### Calculation results for indium vacancies, outward shift of the neighbours and maximum shift of a host atom

The table lists the outward shift of the neighbours and maximum shift of a host atom of 8 indium vacancies. All values were calculated with rev-vdW-DF2 in VASP.

```
crystal      crystal structure                                                defect  mean outward shift of neighbours (Å)  max. shift of a host atom (Å)
ZnIn2S4                 P6_3mc            In vacancy (4-fold site), cell of 41 atoms                                  −0.3                           0.41
Ga2In2SbAs3               P3m1  In vacancy (next to 1 As and 3 Sb), cell of 31 atoms                                  −0.5                           0.53
In2TeSe                   P3m1            In vacancy (site 3 of 4), cell of 31 atoms                                  −0.6                           1.05
In4Se3S                   P3m1            In vacancy (site 4 of 4), cell of 31 atoms                                   0.0                           1.18
Ga3InS4                   P3m1                          In vacancy, cell of 31 atoms                                   0.1                           1.19
InSe                  P6_3/mmc                          In vacancy, cell of 31 atoms                                  −0.7                           1.35
Ga2In2Se3S                P3m1  In vacancy (next to 1 In and 3 Se), cell of 31 atoms                                   0.1                           1.40
GaIn3Se4                  P3m1            In vacancy (site 2 of 3), cell of 31 atoms                                  −0.4                           1.69
```

4 crystals in the table contain sulfur. Their mean outward shift of the neighbours is 0.0 Å. The others average −0.6 Å. Here the outward shift of the neighbours does not follow the maximum shift of a host atom in any clear pattern.